### Young's modulus, Debye temperature and formation energy for crystals that contain cadmium

Calculated values (PBEsol, VASP) of the Young's modulus, Debye temperature and formation energy are listed for 14 crystals that contain cadmium.

```
crystal,Young's modulus (GPa),elastic Debye temperature (K),formation energy (eV/atom)
MgCd3Te4 (Cm),35,160.37,-0.48
CdSn2Cl6 (P-31m),25,173.49,-1.01
CdHg2S3 (Imm2),45,178.31,-0.32
ZnCdHgSe3 (Imm2),48,186.40,-0.46
MgCd2Se3 (P3m1),41,195.73,-0.78
ZnCd2HgS4 (Amm2),53,221.81,-0.53
Al2Cd (CdI2 type),46,229.77,0.07
Zn3CdSe4 (P-4m2),64,244.80,-0.63
KCdP (P4/nmm),49,249.04,-0.35
Zn3CdSe8 (R-3),71,252.29,-0.33
SrGa2Cd2 (I4/mmm),80,256.28,-0.37
Zr2CdHgS6 (R32),71,268.62,-0.98
CdZnS2 (P-4m2),65,274.95,-0.70
ScInCdO4 (R3m),100,350.41,-2.14
```

Range of the formation energy: from -2.14 eV/atom for ScInCdO4 to 0.07 eV/atom for Al2Cd. Sorting by Debye temperature gives no clear order in the formation energy. These calculations do not show whether all of these crystals can be made. Some of them exist only on paper.